Using VASP with HSE06, we calculated the band gaps of 6 crystals of three elements. The table summarises these values. All structures had first been relaxed with PBEsol, and the calculations were then done on those structures. The mean atomic mass is not a calculated result. It follows directly from the chemical formula.

```
crystal          band gap (eV)  mean atomic mass (u)
MnFeO3 (R3c)               0.0                    32
SnCO4 (C2)                 2.8                    32
LaScO3 (P-3m1)             4.6                    46
K4TiSe4 (P-43m)            3.1                    58
NbSe2F (Amm2)              0.2                    67
In2HgTe4 (I-4)             1.3                   134
```

We find no clear connection between the band gap and the mean atomic mass in these crystals. The largest band gap in the table belongs to LaScO3 (4.6 eV). The smallest band gap belongs to MnFeO3 (0.0 eV).